This table collects calculated mean nearest-neighbour distance, maximum atomic spin moment and degree of spin polarisation near the Fermi level for 9 crystals that contain vanadium. The calculations used PBE and were carried out in VASP 6.6.1.

```
crystal,mean nearest-neighbour distance (Å),max. spin moment of an atom (μB),degree of spin polarisation (%)
Ba2ZrVS6 (P-3m1),2.6112,0.51,57.6
VFeCoSi (F-43m),2.4463,1.07,83.6
V6AlIn (Pm-3),2.4130,0.31,15.4
TaV2MoS6 (R3),2.3950,1.44,59.2
V2S5 (Cmmm),2.2690,0.63,15.1
Nb2VCN2 (I4mm),2.1164,0.85,27.8
Pr2VCrO6 (P4/mmm),2.0918,2.58,95.8
La2VNiO6 (P4/mmm),2.0739,1.13,52.7
TaV2MoO6 (R3),2.0042,1.47,75.3
```

The maximum atomic spin moment ranges from 0.31 μB for V6AlIn to 2.58 μB for Pr2VCrO6. In general, a larger maximum atomic spin moment goes with a higher degree of spin polarisation near the Fermi level in this table.

Compare TaV2MoS6 and VFeCoSi: the maximum atomic spin moment is 1.44 μB for TaV2MoS6 and 1.07 μB for VFeCoSi, so TaV2MoS6 has the larger maximum atomic spin moment. Its degree of spin polarisation near the Fermi level is nevertheless lower, at 59.2 % against 83.6 %. Nb2VCN2 and Ba2ZrVS6 also run against the tendency. The maximum atomic spin moment of Nb2VCN2 is larger, at 0.85 μB compared with 0.51 μB, but its degree of spin polarisation near the Fermi level, 27.8 %, is lower than that of Ba2ZrVS6 (57.6 %). A mean maximum atomic spin moment of 1.73 μB is found for the 3 crystals that contain oxygen. The other crystals average 0.80 μB. Whether each of these crystals can actually be made is not shown by such calculations, and some exist only on paper.